# Table of distance to the site's neighbours and substitution energy for point defects in crystals that contain tin

This entry gives the calculated distance to the site's neighbours and substitution energy for 7 point defects in crystals that contain tin, obtained with PBEsol in the unnamed plane-wave code.

| crystal | crystal structure | defect | mean distance to neighbours (Å) | substitution energy (eV) |
|---|---|---|---|---|
| Pt2Si3Sn2C3 | P3m1 | N-doped, cell of 40 atoms | 1.77 | -2.74 |
| Si5SnC6 | Cm | Al-doped, cell of 48 atoms | 1.97 | -1.39 |
| Si6Ge3Sn2C | P1 | As-doped, cell of 48 atoms | 2.50 | -0.16 |
| SiSn | Cm | As-doped, cell of 32 atoms | 2.53 | -0.02 |
| Zn2GeSnAs4 | I-4 | Pb-doped, cell of 40 atoms | 2.69 | 0.68 |
| ZrSnSe4 | – | Ga-doped, sheet, cell of 36 atoms | 2.69 | 0.22 |
| La3Co4Sn13 | Pm-3n | In-doped, cell of 40 atoms | 3.26 | 0.08 |

In-doped La3Co4Sn13 shows the largest distance to the site's neighbours in the table, at 3.26 Å, while N-doped Pt2Si3Sn2C3 shows the smallest distance to the site's neighbours, at 1.77 Å. Crystals with a larger distance to the site's neighbours tend to have a higher substitution energy as well, though not in every case. Compared with Pb-doped Zn2GeSnAs4, In-doped La3Co4Sn13 has a larger distance to the site's neighbours (3.26 Å against 2.69 Å) and still a substitution energy that is lower (0.08 eV against 0.68 eV). The 3 crystals that contain carbon have a mean distance to the site's neighbours of 2.08 Å, the others a mean of 2.79 Å. Each defect is neutral, and its energy counts atoms as exchanged with the pure elements.